Debye temperature and elastic constant C33 of crystals of space group P3m1: calculated values

For 13 crystals of space group P3m1, the Debye temperature and elastic constant C33 were computed at the PET-OMat-S level with UPET. The values are given in the table.

\begin{tabular}{lrr}
\hline
crystal & elastic Debye temperature (K) & C33 (GPa) \\
\hline
LaZnAuSb2 & 193.82 & 64.75 \\
NiPdGe & 201.19 & 85.90 \\
AlCu7Ag8 & 251.59 & 172.22 \\
MnZnCd2O4 & 285.65 & 148.44 \\
ZrGeSnC & 287.22 & 197.86 \\
TiAlIr & 348.45 & 291.34 \\
ScIn2N3 & 407.20 & 176.61 \\
Al2InP3 & 415.05 & 148.70 \\
TaVN & 422.53 & 393.93 \\
Al3NiPt & 431.20 & 287.95 \\
FeCo3Ni2 & 455.56 & 281.73 \\
NbVC & 476.75 & 358.80 \\
Nb4WCN4 & 672.99 & 701.73 \\
\hline
\end{tabular}

The data showed a general tendency for the elastic constant C33 to be higher where the Debye temperature was higher. The tendency did not hold for Al2InP3 compared with ZrGeSnC: with a higher Debye temperature (415.05 K against 287.22 K), Al2InP3 had a lower elastic constant C33, 148.70 GPa against 197.86 GPa.